Calculated formation energy and Young's modulus of crystals of two elements

We calculated the formation energy and Young's modulus for 10 crystals of two elements with MACE-MPA-0 in MACE 0.3.16, and the results are listed below.

```
crystal    structure  formation energy (eV/atom)  Young's modulus (GPa)
LiCd3     Cu3Au type                      −0.171                     40
ThPt            Cmcm                      −1.214                     61
AlP      zinc blende                      −0.635                    115
Fe4Ni3          C2/m                       0.016                    139
Ni7Au          Fm-3m                       0.088                    221
TaW3        P4_2/mmc                       0.063                    227
Ru3O8           Cmmm                      −0.899                    259
Co2Ni      CdI2 type                       0.012                    270
NbN          WC type                      −1.087                    465
WN         NiAs type                      −0.220                    608
```

The formation energy runs from −1.214 eV/atom for ThPt up to 0.088 eV/atom for Ni7Au. Knowing the Young's modulus of a crystal here does not tell you much about its formation energy. The crystals that contain nickel, 3 in all, have a mean formation energy of 0.039 eV/atom, while the other crystals have a mean of −0.595 eV/atom.